Table of outward shift of the neighbours, gap between filled and empty levels and maximum shift of a host atom: point defects in crystals that contain sulfur

For 11 point defects in crystals that contain sulfur, the outward shift of the neighbours, gap between filled and empty levels and maximum shift of a host atom given here were computed at the PBEsol level using VASP.

| crystal | crystal structure | defect | mean outward shift of neighbours (Å) | gap between filled and empty levels (eV) | max. shift of a host atom (Å) |
|---|---|---|---|---|---|
| Zn3CdSe2S2 | P3m1 | Cd vacancy, cell of 31 atoms | −0.3 | 0.0 | 0.363 |
| Cd4SeS3 | P3m1 | Cd vacancy (site 2 of 4), cell of 31 atoms | −0.2 | 0.0 | 0.228 |
| MgS | wurtzite | S vacancy, +1.6% biaxial strain in the (0001) plane, cell of 35 atoms | −0.2 | 2.0 | 0.272 |
| MgAg2SiS4 | I-4 | Mg vacancy, cell of 31 atoms | −0.2 | 0.0 | 0.213 |
| Tl3SbS3 | R3m | S-on-Sb antisite, cell of 28 atoms | −0.1 | 0.0 | 0.149 |
| Zn4Te2SeS | P-42m | S-on-Se antisite, cell of 32 atoms | −0.1 | 0.9 | 0.096 |
| TiP2S6 | Fdd2 | Ti vacancy, cell of 35 atoms | −0.1 | 0.9 | 1.305 |
| Pb6Te2Se3S | Pm | Se-on-Pb antisite (site 2 of 6), cell of 24 atoms | 0.1 | 0.5 | 0.316 |
| ZnCd3S4 | P3m1 | Cd-on-Zn antisite, cell of 32 atoms | 0.1 | 1.2 | 0.156 |
| CdS | rock salt | Cd-on-S antisite, cell of 32 atoms | 0.2 | 0.0 | 0.153 |
| Mg2SnPb3S6 | P3m1 | Mg vacancy (site 1 of 2), cell of 35 atoms | 0.2 | 0.2 | 0.332 |

The outward shifts of the neighbours and maximum shifts of a host atom listed here do not follow each other in any evident way. The maximum shift of a host atom is largest for the Ti vacancy in TiP2S6 and smallest for the S-on-Se antisite in Zn4Te2SeS, with values of 1.305 Å and 0.096 Å respectively.